# Maximum atomic spin moment and gap between filled and empty levels computed for carbon-doped crystals

Listed below are the maximum atomic spin moment and gap between filled and empty levels of 11 carbon-doped crystals. All values were calculated with r2SCAN using the unnamed plane-wave code. Prior to these calculations, the structures had been relaxed with PBE.

| crystal | crystal structure | defect | max. spin moment of an atom (μB) | gap between filled and empty levels (eV) |
|---|---|---|---|---|
| InAlN2 | Cm | C-doped, cell of 36 atoms | 0.406 | 0.4 |
| AlGa2B2N5 | Imm2 | C-doped, cell of 50 atoms | 0.299 | 1.0 |
| AlGaIn2N4 | Pm | C-doped, cell of 32 atoms | 0.277 | 0.0 |
| Si3N4 | P31c | C-doped, cell of 28 atoms | 0.407 | 1.2 |
| Sc4AlInN6 | C2 | C-doped, cell of 48 atoms | 0.291 | 0.0 |
| TiPN3 | Amm2 | C-doped, cell of 30 atoms | 0.293 | 0.6 |
| Si3Ge3N8 | Cc | C-doped, cell of 28 atoms | 0.467 | 1.5 |
| Al2InN3 | Cmc2_1 | C-doped, cell of 36 atoms | 0.360 | 0.3 |
| HfGe5N8 | Pm | C-doped, cell of 28 atoms | 0.485 | 1.4 |
| Sc3AlGa2N6 | Cm | C-doped, cell of 36 atoms | 0.370 | 0.6 |
| Ti4SN4O | Cm | C-doped, cell of 30 atoms | 0.373 | 0.9 |

For the 4 crystals that contain indium, the gap between filled and empty levels averages 0.2 eV. The remaining crystals average 1.0 eV. The maximum atomic spin moment mostly increases along with the gap between filled and empty levels. C-doped AlGa2B2N5 does not follow this tendency. Compared with C-doped InAlN2, it has the larger gap between filled and empty levels (1.0 eV against 0.4 eV), but the smaller maximum atomic spin moment (0.299 μB against 0.406 μB).